This table holds mean nearest-neighbour distance, density and maximum zone-centre phonon frequency without LO shift of 8 elemental crystals, all worked out by calculation in VASP with TPSS.

```
crystal,structure,mean nearest-neighbour distance (Å),density (g/cm³),"max. phonon at Γ, no LO shift (cm⁻¹)"
C,diamond,1.547,3.50,1293.2
Si,diamond,2.360,2.30,508.4
Se,P3_121,2.412,4.70,220.6
Ge,P6_3/mmc,2.485,5.08,281.8
Ge,diamond,2.490,5.08,281.1
Ir,hcp,2.726,22.17,200.9
Sn,diamond,2.864,5.45,180.2
Te,P3_121,2.877,6.11,132.8
```

- At the top of the range in mean nearest-neighbour distance stands Te, with 2.877 Å. At the bottom stands C, with 1.547 Å.
- A higher maximum zone-centre phonon frequency without LO shift tends to go with a smaller mean nearest-neighbour distance, though not in every case.
- Not every pair follows the tendency. Ge (P6_3/mmc) has a higher maximum zone-centre phonon frequency without LO shift than Se (281.8 cm⁻¹ and 220.6 cm⁻¹), but its mean nearest-neighbour distance is larger (2.485 Å and 2.412 Å).